Calculations with PET-OMAD-S+D3(BJ), performed in UPET, provide the volumes per atom of 12 crystals of space group P-3m1 that contain oxygen, which are shown in the table. The column for mean atomic mass comes from the chemical formula alone and not from the calculations.

```
crystal    mean atomic mass (u)  volume per atom (Å³)
Mg4H2O5                      16                   8.3
Mg2ZnO3                      27                   9.3
CdH2O2                       29                   9.4
NiO2                         30                   9.7
MgAl2SiO6                    20                  10.0
Li2GaRhO4                    31                  11.0
AlInCu2O4                    42                  11.5
Li2ScRhO4                    28                  11.7
Li2InRhO4                    37                  12.2
ZrMo2O8                      37                  15.8
ZrTe2O8                      43                  17.4
La2SO2                       68                  18.9
```

As a rule, though not without exceptions, the crystals whose volume per atom is larger are also those whose mean atomic mass is higher. A case that does not fit is that of MgAl2SiO6 and CdH2O2. The volume per atom is 10.0 Å³ for MgAl2SiO6 and 9.4 Å³ for CdH2O2, and the mean atomic mass is 20 u and 29 u, so the crystal with the larger volume per atom here has the lower mean atomic mass. Another case that runs against the tendency involves Li2ScRhO4 and NiO2. The volume per atom is larger for Li2ScRhO4, at 11.7 Å³, than for NiO2, at 9.7 Å³, whereas the mean atomic mass is lower for Li2ScRhO4 (28 u) than for NiO2 (30 u). The volume per atom ranges from 8.3 Å³ for Mg4H2O5 to 18.9 Å³ for La2SO2.